### Table of density and volume per atom for crystals with the fluorite structure

For 8 crystals with the fluorite structure, we worked out the density and volume per atom. The method was r2SCAN, and the program was VASP 6.6.1. The table shows the values. Unlike the other columns, the mean atomic mass is not calculated. It is taken from the formula.

| crystal | mean atomic mass (u) | density (g/cm³) | volume per atom (Å³) |
|---|---|---|---|
| SnSe2 | 92.22 | 5.81 | 26.4 |
| PbS2 | 90.44 | 5.91 | 25.4 |
| ZnS2 | 43.17 | 3.95 | 18.1 |
| PbF2 | 81.73 | 7.85 | 17.3 |
| ZrO2 | 41.07 | 6.21 | 11.0 |
| HfO2 | 70.16 | 10.97 | 10.6 |
| TiO2 | 26.62 | 4.78 | 9.2 |
| CrO2 | 28.00 | 5.45 | 8.5 |

The volume per atom is largest for SnSe2, at 26.4 Å³. It is smallest for CrO2, at 8.5 Å³. In most cases, a larger volume per atom goes with a higher mean atomic mass. There may be exceptions.

Compare ZnS2 with PbF2. The volume per atom is larger for ZnS2 (18.1 Å³) than for PbF2 (17.3 Å³). But the mean atomic mass of ZnS2 (43.17 u) is lower than that of PbF2 (81.73 u). We split the table into two groups. The 4 crystals that contain oxygen have a mean volume per atom of 9.8 Å³. The others average 21.8 Å³. In the series TiO2 9.2 Å³, ZrO2 11.0 Å³, HfO2 10.6 Å³, one element moves down its group. The volume per atom does not change in one direction only.